# Table of formation energy, mean nearest-neighbour distance and density for crystals that contain phosphorus

The table below gives the formation energy, mean nearest-neighbour distance and density of 8 crystals that contain phosphorus, calculated with PBEsol in VASP 6.6.1. Unlike the other values, the mean atomic mass is fixed by the formula and was not calculated.

| crystal | structure | formation energy (eV/atom) | mean atomic mass (u) | mean nearest-neighbour distance (Å) | density (g/cm³) |
|---|---|---|---|---|---|
| AlBP2 | P1 | −0.2386 | 25 | 2.077 | 2.623 |
| Zn4PC4N7 | P1 | −0.0140 | 27 | 1.444 | 3.231 |
| MgCuP | P6_3/mmc | −0.4149 | 40 | 2.447 | 4.306 |
| Li4Zn4SbP3 | P-43m | −0.4634 | 42 | 2.505 | 4.207 |
| MoP2 | P6_3/mmc | 0.1968 | 53 | 2.430 | 5.915 |
| Al3InAs3P | Cm | −0.3964 | 56 | 2.428 | 4.003 |
| ScCo3Rh3P4 | Pm | −0.9017 | 59 | 2.266 | 7.958 |
| In3AsPN | Imm2 | 0.0009 | 77 | 2.398 | 5.724 |

Judged from this table, formation energy and mean nearest-neighbour distance are not related in any obvious manner. These results say nothing about whether each crystal can be synthesised, and some of the structures exist only in theory.